Films with (11-20) faces: band gap, surface energy and ionisation energy

The table lists band gap, surface energy and ionisation energy for 11 films with (11-20) faces, calculated with PBEsol in Quantum ESPRESSO 7.5.

```json
[
  {"crystal": "AlBN2(11-20)", "crystal structure": "R3m", "film": "8.5 Å", "band gap (eV)": 2.374, "surface energy (J/m²)": 1.388, "ionisation energy (eV)": 5.07},
  {"crystal": "GaCuO2(11-20)", "crystal structure": "P6_3/mmc", "film": "7.4 Å", "band gap (eV)": 0.689, "surface energy (J/m²)": 1.097, "ionisation energy (eV)": 4.77},
  {"crystal": "GaAgO2(11-20)", "crystal structure": "R-3m", "film": "6.0 Å", "band gap (eV)": 0.866, "surface energy (J/m²)": 0.979, "ionisation energy (eV)": 5.41},
  {"crystal": "LaOF(11-20)", "crystal structure": "R-3m", "film": "8.0 Å", "band gap (eV)": 3.695, "surface energy (J/m²)": 0.861, "ionisation energy (eV)": 4.81},
  {"crystal": "TiO2(11-20)", "crystal structure": "P6_222", "film": "9.5 Å", "band gap (eV)": 3.024, "surface energy (J/m²)": 0.651, "ionisation energy (eV)": 7.26},
  {"crystal": "AlGa2In2As5(11-20)", "crystal structure": "R3m", "film": "6.2 Å", "band gap (eV)": 0.275, "surface energy (J/m²)": 0.643, "ionisation energy (eV)": 5.05},
  {"crystal": "GaIn2As2P(11-20)", "crystal structure": "P3m1", "film": "8.3 Å", "band gap (eV)": 1.075, "surface energy (J/m²)": 0.590, "ionisation energy (eV)": 5.04},
  {"crystal": "Ga2PN(11-20)", "crystal structure": "P3m1", "film": "7.0 Å", "band gap (eV)": 1.089, "surface energy (J/m²)": 0.424, "ionisation energy (eV)": 5.34},
  {"crystal": "ZnPbS2(11-20)", "crystal structure": "R3m", "film": "7.8 Å", "band gap (eV)": 1.706, "surface energy (J/m²)": 0.310, "ionisation energy (eV)": 5.23},
  {"crystal": "K4TeSe(11-20)", "crystal structure": "R-3m", "film": "8.3 Å", "band gap (eV)": 1.723, "surface energy (J/m²)": 0.243, "ionisation energy (eV)": 3.79},
  {"crystal": "Cd2Hg2Te3Se(11-20)", "crystal structure": "P3m1", "film": "9.1 Å", "band gap (eV)": 1.040, "surface energy (J/m²)": 0.170, "ionisation energy (eV)": 5.30}
]
```

In this set, the band gap shows no clear dependence on the ionisation energy. Of all entries, TiO2(11-20) has the highest ionisation energy, 7.26 eV, and K4TeSe(11-20) the lowest ionisation energy, 3.79 eV. GaCuO2(11-20) and LaOF(11-20) have nearly the same ionisation energy (4.77 eV and 4.81 eV), but their band gap differs clearly: 0.689 eV and 3.695 eV.